**Computed minimum direct gaps of crystals of space group R3m**

For 6 crystals of space group R3m, the minimum direct gaps were calculated with WC, using FLEUR MaX-R8.1, and are given in the following table. The geometries on which these values rest were obtained by relaxation with PBEsol. Unlike the other columns, the mean atomic mass is obtained from the formula and not from calculation.

| crystal | minimum direct gap (eV) | mean atomic mass (u) |
|---|---|---|
| GeSe | 0.27 | 75.8 |
| InAlSb2 | 0.37 | 96.3 |
| ZnCdSe2 | 0.58 | 83.9 |
| Cu3TeS3Cl | 0.84 | 56.2 |
| Li2ZnCdP2 | 0.93 | 42.3 |
| CsGeCl3 | 1.23 | 62.4 |

- With respect to the minimum direct gap, the extremes are CsGeCl3 at 1.23 eV and GeSe at 0.27 eV.
- Crystals with a larger minimum direct gap tend to have a lower mean atomic mass.
- An exception is InAlSb2 compared with GeSe. Although InAlSb2 has the larger minimum direct gap, 0.37 eV against 0.27 eV, its mean atomic mass of 96.3 u is higher than the 75.8 u of GeSe.